Runs in the unnamed code with r2SCAN gave the work function, density of states near the Fermi level and mean nearest-neighbour distance of the 16 films with (010) faces listed in the table.

<table>
<tr><th>crystal</th><th>crystal structure</th><th>film</th><th>work function (eV)</th><th>DOS within 0.2 eV of the Fermi level (states/eV per atom)</th><th>mean nearest-neighbour distance (Å)</th></tr>
<tr><td>Si7C(010)</td><td>Cm</td><td>7.3 Å</td><td>5.008</td><td>0.161</td><td>2.09</td></tr>
<tr><td>CoPtSi2(010)</td><td>–</td><td>12 Å, Pt at the surface</td><td>4.701</td><td>0.285</td><td>2.28</td></tr>
<tr><td>Mg3ZnIn2(010)</td><td>P-62m</td><td>19.9 Å</td><td>3.652</td><td>0.339</td><td>2.96</td></tr>
<tr><td>ZrPtSi2(010)</td><td>Pmn2_1</td><td>11.5 Å</td><td>3.729</td><td>0.363</td><td>2.50</td></tr>
<tr><td>HfTi2CN2(010)</td><td>Imm2</td><td>4.3 Å</td><td>2.577</td><td>0.451</td><td>2.08</td></tr>
<tr><td>Pd2SiGe(010)</td><td>Pmc2_1</td><td>6.2 Å</td><td>4.270</td><td>0.454</td><td>2.44</td></tr>
<tr><td>Sc2Pt3Si2(010)</td><td>Pbam</td><td>8.7 Å</td><td>3.752</td><td>0.455</td><td>2.54</td></tr>
<tr><td>TaNb2N3(010)</td><td>Amm2</td><td>7.4 Å</td><td>4.292</td><td>0.491</td><td>2.14</td></tr>
<tr><td>BaN2(010)</td><td>C2/c</td><td>6.5 Å</td><td>1.758</td><td>0.531</td><td>1.69</td></tr>
<tr><td>TiNbO4(010)</td><td>Cmmm</td><td>13.6 Å</td><td>4.283</td><td>0.544</td><td>1.94</td></tr>
<tr><td>Ba5SrAl4Si4(010)</td><td>–</td><td>10 Å, Sr at the surface</td><td>2.876</td><td>0.598</td><td>2.88</td></tr>
<tr><td>Fe6Co5Ni(010)</td><td>Cmmm</td><td>17.8 Å</td><td>4.869</td><td>0.598</td><td>2.43</td></tr>
<tr><td>TiAl5Ru6(010)</td><td>Cmmm</td><td>6.3 Å</td><td>4.702</td><td>0.825</td><td>2.57</td></tr>
<tr><td>ZrHfCo4Si4(010)</td><td>C2/m</td><td>7.4 Å</td><td>4.558</td><td>0.907</td><td>2.32</td></tr>
<tr><td>Th2SiGe(010)</td><td>Pmc2_1</td><td>5.9 Å</td><td>3.140</td><td>1.064</td><td>2.83</td></tr>
<tr><td>PtRu2(010)</td><td>Immm</td><td>3.8 Å</td><td>5.211</td><td>1.679</td><td>2.55</td></tr>
</table>

In this table, knowing the density of states near the Fermi level of a crystal said little about its work function. The work function ranged from 1.758 eV for BaN2(010) up to 5.211 eV for PtRu2(010).